The table covers 17 crystals of space group R-3m that contain molybdenum. Each row gives the Young's modulus, formation energy and transverse speed of sound as calculated with MACE-MPA-0 in MACE.

```
crystal,Young's modulus (GPa),formation energy (eV/atom),transverse speed of sound (km/s)
In2Fe3Mo3,68.85,0.300,1.61
AgMo,71.45,0.544,1.56
Mo3Sb2,83.37,0.165,1.83
Al2Fe3Mo3,127.45,-0.083,2.42
Al4NiRhMo2,143.90,-0.315,2.76
Ga2Fe3Mo3,145.49,0.007,2.41
TiAl3Co3Mo,158.52,-0.218,3.08
Zn12WMo,161.54,-0.001,2.83
Al2FeCo4Mo,169.28,-0.263,2.85
ZrMoN2,188.96,-0.900,2.97
Cu7Mo6,214.33,0.181,2.86
CrMoN2,232.80,-0.287,3.40
VMoN2,241.92,-0.601,3.42
NbMo3,271.15,-0.066,3.22
Hf4MoN5,294.27,-1.496,2.96
MoSiN2,315.77,-0.361,4.19
Nb2V2MoC5,423.46,-0.337,4.80
```

There is a tendency for the transverse speed of sound to be higher where the Young's modulus is higher. Cu7Mo6 and TiAl3Co3Mo go against this: the Young's modulus of Cu7Mo6 is higher (214.33 GPa against 158.52 GPa), yet its transverse speed of sound is lower (2.86 km/s against 3.08 km/s). The transverse speed of sound falls steadily down the group in Al2Fe3Mo3 2.42 km/s, Ga2Fe3Mo3 2.41 km/s, In2Fe3Mo3 1.61 km/s.